Elastic constant C33 and Drude plasma energy across crystals of space group P3m1 that contain carbon

This covers 12 crystals of space group P3m1 that contain carbon. For each one the table gives elastic constant C33 and Drude plasma energy, calculated with r2SCAN in the unnamed code.

```
crystal   C33 (GPa)  Drude plasma energy (eV)
NbAlC2          109                     1.961
Hf2VCN2         455                     4.107
ZrHf2CN2        460                     6.608
Zr2MoC2N        464                     3.135
Zr2TaC2N        476                     5.008
Hf2TiCN2        477                     5.901
HfWC            494                     1.508
Hf2NbC2N        499                     4.518
Ta3MoC2         515                     4.289
Ta3WC2          535                     4.684
TaWC            554                     5.827
V2WCN2          913                     1.841
```

In this set, Drude plasma energy and elastic constant C33 look unrelated. The elastic constant C33 ranges from 109 GPa for NbAlC2 to 913 GPa for V2WCN2.